Selected crystals that contain oxygen and their calculated band gaps

Calculations with LDA (VWN) in FLEUR provided the band gaps of the 13 crystals that contain oxygen collected in the following table. The atomic positions and cell shapes were taken from earlier relaxations carried out with PBE. The mean atomic mass requires no calculation of the crystal, since it is fixed by the chemical formula.

```json
[
  {"crystal": "AlInO3", "structure": "R32", "mean atomic mass (u)": 38.0, "band gap (eV)": 2.23},
  {"crystal": "Gd2O3", "structure": "P-3m1", "mean atomic mass (u)": 72.5, "band gap (eV)": 2.75},
  {"crystal": "SnO2", "structure": "Pbcn", "mean atomic mass (u)": 50.2, "band gap (eV)": 0.85},
  {"crystal": "KNbO3", "structure": "R3m", "mean atomic mass (u)": 36.0, "band gap (eV)": 2.38},
  {"crystal": "Li6CdO4", "structure": "P4_2/nmc", "mean atomic mass (u)": 19.8, "band gap (eV)": 2.67},
  {"crystal": "La2ScFeO6", "structure": "R-3", "mean atomic mass (u)": 47.5, "band gap (eV)": 0.00},
  {"crystal": "Ba2ZrTiO6", "structure": "P4/mmm", "mean atomic mass (u)": 51.0, "band gap (eV)": 1.72},
  {"crystal": "Mg5ZnO6", "structure": "P2/m", "mean atomic mass (u)": 23.6, "band gap (eV)": 3.37},
  {"crystal": "Li2TaNbO6", "structure": "R-3", "mean atomic mass (u)": 38.4, "band gap (eV)": 2.73},
  {"crystal": "La2O3", "structure": "P-3m1", "mean atomic mass (u)": 65.2, "band gap (eV)": 3.73},
  {"crystal": "Ba3MgNb2O9", "structure": "P-3m1", "mean atomic mass (u)": 51.1, "band gap (eV)": 2.77},
  {"crystal": "Li2TaSbO6", "structure": "P4/m", "mean atomic mass (u)": 41.3, "band gap (eV)": 1.54},
  {"crystal": "MgPt6PbO8", "structure": "Pm-3", "mean atomic mass (u)": 95.6, "band gap (eV)": 0.00}
]
```

The crystals SnO2 and Ba3MgNb2O9 are almost equal in mean atomic mass (50.2 u and 51.1 u) but distinctly different in band gap (0.85 eV and 2.77 eV). No evident connection between the mean atomic mass and the band gap can be discerned in these data.

With LDA (VWN), computed band gaps tend to fall below those obtained by measurement. It should be recognized that such calculations cannot determine whether every crystal listed can actually be prepared. Several are known only from theory.